Calculated bulk modulus, maximum zone-centre phonon frequency without LO shift and elastic constant C33 of crystals of space group R3

Here we compare 16 crystals of space group R3. For each one the table gives the bulk modulus, maximum zone-centre phonon frequency without LO shift and elastic constant C33. The values come from MACE-MPA-0 calculations in MACE.

```
crystal,bulk modulus (GPa),"max. phonon at Γ, no LO shift (cm⁻¹)",C33 (GPa)
RbNiP3O9,38,1172.97,77
Zr3Sn3N8,95,612.52,146
ScRuBi2O6,96,573.48,99
Li2ZrMoO6,99,854.62,202
ScCuSn2O6,131,583.90,162
InCuGe2O6,134,602.64,163
YScGa2O6,162,635.40,232
TiMn3O6,162,592.89,243
ZnCo4Ge3,165,280.81,259
LiAuIr2O6,169,534.06,182
VCr3Si4,174,423.41,333
ZrZn2SiO6,186,740.44,212
LaAl3O6,188,740.79,339
TiZn2SiO6,205,770.07,301
Co3PtSi4,229,377.00,369
NiIr3Si4,250,348.18,386
```

NiIr3Si4 has the highest elastic constant C33 in the table, at 386 GPa. RbNiP3O9 has the lowest, at 77 GPa. Crystals with a higher elastic constant C33 mostly have a higher bulk modulus as well. An exception is ZnCo4Ge3 against ZrZn2SiO6: ZnCo4Ge3 has the higher elastic constant C33 of the two (259 GPa against 212 GPa), yet its bulk modulus of 165 GPa is lower than that of ZrZn2SiO6 (186 GPa). YScGa2O6 and LiAuIr2O6 give one more counterexample. Here YScGa2O6 has the higher elastic constant C33: 232 GPa versus 182 GPa. But the bulk modulus of YScGa2O6 is 162 GPa, and that value is lower than the 169 GPa of LiAuIr2O6. The 5 crystals that contain silicon have a mean elastic constant C33 of 320 GPa. The others have a mean of 191 GPa.